**Calculated band gaps of crystals that contain chlorine**

The 15 crystals that contain chlorine in the table are listed with their band gaps. These were obtained from calculations with PBE0 in Quantum ESPRESSO 7.5. The crystal structures had been relaxed with PBEsol beforehand. The column of mean atomic mass is derived from the formula and is not a result of the calculations.

```
crystal           mean atomic mass (u)  band gap (eV)
Sr3PCl3 (Pm-3m)                   57.2           3.10
Ca3PCl3 (Pm-3m)                   36.8           3.43
Mg3PCl3 (Pm-3m)                   30.0           4.05
ZnCl2 (Pnnm)                      45.4           5.42
La2Br3Cl3 (Pm)                    78.0           5.74
YCl3 (P6_3/m)                     48.8           6.15
LaYCl6 (P-6)                      55.1           6.35
K2BrCl (P4/mmm)                   48.4           6.46
LaCl3 (P6_3/m)                    61.3           6.58
CsRbCl2 (P-3m1)                   72.3           6.98
NaCl (rock salt)                  29.2           7.21
RbK5Cl6 (C2/m)                    41.1           7.22
KCl (CsCl type)                   37.3           7.32
SrCl2 (Pnnm)                      52.8           7.43
CaCl2 (Pnnm)                      37.0           7.85
```

The largest band gap belongs to CaCl2 (7.85 eV), the smallest band gap to Sr3PCl3 (3.10 eV). In this table, the band gap and the mean atomic mass show no clear relation. Along Mg3PCl3 4.05 eV, Ca3PCl3 3.43 eV, Sr3PCl3 3.10 eV, the band gap drops at each step as one element is replaced by the next in its group. The 3 crystals that contain phosphorus have a mean band gap of 3.53 eV. The others have a mean of 6.73 eV.